### Table of outward shift of the neighbours and maximum shift of a host atom for ruthenium vacancies

Ran 7 ruthenium vacancies in Quantum ESPRESSO 7.5 with PBE. The table lists the resulting outward shift of the neighbours and maximum shift of a host atom.

```
crystal  crystal structure                        defect  mean outward shift of neighbours (Å)  max. shift of a host atom (Å)
Al4CuRu               R-3m  Ru vacancy, cell of 23 atoms                                 0.011                          0.023
AlRu             CsCl type  Ru vacancy, cell of 31 atoms                                 0.006                          0.012
RuMo               WC type  Ru vacancy, cell of 35 atoms                                −0.006                          0.053
Al2Ru               I4/mmm  Ru vacancy, cell of 26 atoms                                −0.025                          0.070
RuGe             CsCl type  Ru vacancy, cell of 31 atoms                                −0.046                          0.046
TiRu             CsCl type  Ru vacancy, cell of 31 atoms                                −0.061                          0.061
TiTaRu2            Heusler  Ru vacancy, cell of 31 atoms                                −0.082                          0.093
```

Most crystals here follow one pattern. The larger the maximum shift of a host atom, the smaller the outward shift of the neighbours. A few break it. Compare the Ru vacancy in Al4CuRu and the Ru vacancy in AlRu. The Ru vacancy in Al4CuRu has the larger maximum shift of a host atom, 0.023 Å against 0.012 Å. But its outward shift of the neighbours is larger, 0.011 Å against 0.006 Å.